### Elastic constant C11, elastic constant C12, volume per atom and elastic constant C44 of crystals with the Heusler structure

Listed are 7 crystals with the Heusler structure with their elastic constant C11, elastic constant C12, volume per atom and elastic constant C44, as calculated with AM05 in VASP.

```
crystal  C11 (GPa)  C12 (GPa)  volume per atom (Å³)  C44 (GPa)
KLi2Sb          56          9                 22.98       11.3
KAg2Sb          57         39                 22.82       10.1
LiPd2Pb        104        108                 16.17       47.2
FeRu2Pb        289        168                 15.03       92.8
FeRu2Sn        327        177                 14.42      117.5
LiPd2Ge        150        137                 13.43       78.1
LiPd2Si        187        145                 12.65       85.4
```

The largest volume per atom, 22.98 Å³, belongs to KLi2Sb, the smallest, 12.65 Å³, to LiPd2Si. Crystals with a higher elastic constant C12 generally have a smaller volume per atom. Although the elastic constant C12 of FeRu2Pb is higher than that of LiPd2Ge (168 GPa against 137 GPa), its volume per atom is larger (15.03 Å³ against 13.43 Å³). The comparison of FeRu2Sn with LiPd2Si also runs counter to the tendency. The elastic constant C12 of FeRu2Sn is higher (177 GPa against 145 GPa), while its volume per atom (14.42 Å³) is larger than that of LiPd2Si (12.65 Å³). Crystals that contain palladium, 3 in number, average a volume per atom of 14.08 Å³, the others 18.81 Å³.